# Computed densities of states near the Fermi level in crystals of three elements

The table below lists the densities of states near the Fermi level of 14 crystals of three elements, which I calculated with PBE in FLEUR MaX-R8.1. The mean atomic mass is taken from the formula, so it is not a calculated result like the rest of the table.

| crystal | structure | DOS within 0.2 eV of the Fermi level (states/eV per atom) | mean atomic mass (u) |
|---|---|---|---|
| TiCuSb | P6_3/mmc | 1.183 | 77.7 |
| AlCu2Ag | R-3m | 0.280 | 65.5 |
| In4NiAg | I422 | 0.500 | 104.3 |
| CrCoB8 | C2/m | 0.334 | 19.7 |
| Fe2Co3Pt3 | P-4m2 | 0.812 | 109.2 |
| TaNbRu2 | Pmmm | 1.106 | 119.0 |
| TaCo6W | P4/mmm | 0.898 | 89.8 |
| WSi2C3 | P3m1 | 0.267 | 46.0 |
| Ni4HCl | P2/m | 1.192 | 45.2 |
| Zr4CoHg | I422 | 1.294 | 104.1 |
| Zr4HfN5 | R-3m | 0.353 | 61.3 |
| ZrRu3C | Pm-3m | 0.310 | 81.3 |
| Ag6SnSb | Pmm2 | 0.251 | 111.0 |
| Li2AgSn | Heusler | 0.301 | 60.1 |

If we sort the table by density of states near the Fermi level, Ag6SnSb comes at one end with 0.251 states/eV per atom and Zr4CoHg at the other with 1.294 states/eV per atom. Knowing the mean atomic mass of a crystal in this table tells us little about its density of states near the Fermi level. I would single out Fe2Co3Pt3 and Ag6SnSb: close in mean atomic mass (109.2 u, 111.0 u), clearly apart in density of states near the Fermi level (0.812 states/eV per atom, 0.251 states/eV per atom). The 4 crystals that contain silver have a mean density of states near the Fermi level of 0.333 states/eV per atom, the others one of 0.775 states/eV per atom.